The table below lists the effective electron mass and band gap of 6 crystals of four elements, calculated with r2SCAN in the unnamed plane-wave code. Before these calculations, all structures had been relaxed with PBEsol. The mean atomic mass in the table is not a calculated result. It follows directly from the formula.

```
crystal,structure,electron mass (mₑ),mean atomic mass (u),band gap (eV)
GaTlTeSe,P4/mbm,0.50,120.2,0.82
Tl2Pb3O5F2,I4/mmm,0.32,95.7,0.58
Zn5TeSe2S2,Imm2,0.15,67.7,1.71
ZrHfGe2O8,I-4,0.92,45.2,4.72
Li2CdGeS4,Pmn2_1,0.30,40.9,2.87
NaCuH2O2,C2,1.05,20.1,2.32
```

A higher mean atomic mass tends to come with a smaller band gap in this table. ZrHfGe2O8 does not fit this tendency. Its mean atomic mass is higher than that of NaCuH2O2 (45.2 u against 20.1 u), yet its band gap is larger (4.72 eV against 2.32 eV). Of all the crystals listed, ZrHfGe2O8 comes out with the largest band gap (4.72 eV), while Tl2Pb3O5F2 has the smallest (0.58 eV).